Values of shear modulus, elastic constant C44 and bulk modulus for crystals of three elements

The table below lists the shear modulus, elastic constant C44 and bulk modulus of 9 crystals of three elements, calculated with PBEsol+U in VASP.

```
crystal         structure  shear modulus (GPa)  C44 (GPa)  bulk modulus (GPa)
TiSiO4              I-4m2                 91.5       84.5               210.4
PbTiO3   cubic perovskite                 99.0       96.9               185.9
HfPbO3   cubic perovskite                 93.2       72.3               182.4
ScNiP        half-Heusler                 76.4       76.6               144.6
ScNiSb       half-Heusler                 70.2       65.9               115.3
ScNiBi       half-Heusler                 58.3       53.5               102.1
Cd2SeO              P-4m2                 13.6       14.2                69.4
Zn2TeSe              P3m1                 25.7       21.1                56.1
HgZnTe2             P-4m2                 18.2       25.3                46.0
```

Values of the elastic constant C44 extend from 96.9 GPa in the case of PbTiO3 to 14.2 GPa in the case of Cd2SeO. Across the table, the elastic constant C44 is usually higher where the shear modulus is higher. The tendency does not hold for HfPbO3 and TiSiO4: HfPbO3 has the higher shear modulus of the two, 93.2 GPa against 91.5 GPa, but its elastic constant C44, 72.3 GPa, is lower than that of TiSiO4, 84.5 GPa.